Crystals that contain bismuth: calculated net spin moment per atom and density of states near the Fermi level

For 12 crystals that contain bismuth, the net spin moment per atom and density of states near the Fermi level were calculated with LAK in VASP 6.6.1. The values are collected in the following table. The crystal structures used in these calculations had previously been relaxed with PBE. The mean atomic mass in the table is not a calculated result but follows directly from the chemical formula.

```
crystal    structure  net moment per atom (μB)  mean atomic mass (u)  DOS within 0.2 eV of the Fermi level (states/eV per atom)
Al2RuBiO6         R3                       0.1                 46.00                                                       0.40
Sc2RuBiO6         R3                       0.1                 49.60                                                       0.43
Fe2RuBiO6         R3                       0.1                 51.77                                                       0.47
Mn2AlBi       Pmn2_1                       1.8                 86.46                                                       0.53
Fe2BiP         P-6m2                       1.2                 87.91                                                       0.72
LaFeBiO       P4/nmm                       0.8                104.93                                                       0.60
LuFeBiO       P4/nmm                       0.7                113.95                                                       0.26
BaCo2Bi2O     P4/mmm                       0.8                114.86                                                       0.48
MnBi       NiAs type                       1.9                131.96                                                       0.37
DyBi       CsCl type                       2.4                185.74                                                       4.25
DyBi       NiAs type                       2.5                185.74                                                       0.79
DyBi       rock salt                       2.4                185.74                                                       3.20
```

A crystal with a higher mean atomic mass usually also has a larger net spin moment per atom, with some exceptions. The trend does not hold for LuFeBiO and Mn2AlBi. Although the mean atomic mass of LuFeBiO is higher, at 113.95 u compared with 86.46 u, its net spin moment per atom is smaller: 0.7 μB against 1.8 μB. The mean net spin moment per atom is 0.4 μB among the 6 crystals that contain oxygen and 2.0 μB among the others.